Point defects in crystals that contain hafnium and their gap between filled and empty levels and maximum shift of a host atom

For 9 point defects in crystals that contain hafnium, the gap between filled and empty levels and maximum shift of a host atom were calculated with PBE+D3(BJ), using GPAW, and the results are collected in the following table.

<table>
<tr><th>crystal</th><th>crystal structure</th><th>defect</th><th>gap between filled and empty levels (eV)</th><th>max. shift of a host atom (Å)</th></tr>
<tr><td>HfGeTe4</td><td>Cmc2_1</td><td>Ge interstitial, cell of 37 atoms</td><td>0.000</td><td>0.2</td></tr>
<tr><td>ZrHfSeS3</td><td>P3m1</td><td>S interstitial, cell of 25 atoms</td><td>0.477</td><td>1.0</td></tr>
<tr><td>HfSnS4</td><td>P3m1</td><td>Sn vacancy, cell of 23 atoms</td><td>0.750</td><td>1.0</td></tr>
<tr><td>Hf3Se5S</td><td>P3m1</td><td>S-on-Se antisite (site 3 of 5), cell of 36 atoms</td><td>0.300</td><td>0.0</td></tr>
<tr><td>HfS2</td><td>CdI2 type</td><td>H interstitial, +3% biaxial strain in the (0001) plane, cell of 28 atoms</td><td>0.000</td><td>0.1</td></tr>
<tr><td>HfSeS</td><td>Cm</td><td>Hf vacancy (next to 3 S and 3 Se), cell of 26 atoms</td><td>0.871</td><td>2.0</td></tr>
<tr><td>ZrHfS4</td><td>P-3m1</td><td>Zr vacancy, cell of 35 atoms</td><td>0.582</td><td>1.0</td></tr>
<tr><td>Hf3Se2S4</td><td>P-3m1</td><td>Cu interstitial, cell of 37 atoms</td><td>0.000</td><td>0.1</td></tr>
<tr><td>ZrHfSe4</td><td>P-3m1</td><td>Zr interstitial, cell of 25 atoms</td><td>0.000</td><td>0.1</td></tr>
</table>

On the whole, the crystals with the larger gap between filled and empty levels are also those with the larger maximum shift of a host atom. An exception is the S-on-Se antisite in Hf3Se5S. Its gap between filled and empty levels of 0.300 eV exceeds the 0.000 eV of the Ge interstitial in HfGeTe4, but its maximum shift of a host atom, 0.0 Å, is smaller than that of the Ge interstitial in HfGeTe4, 0.2 Å.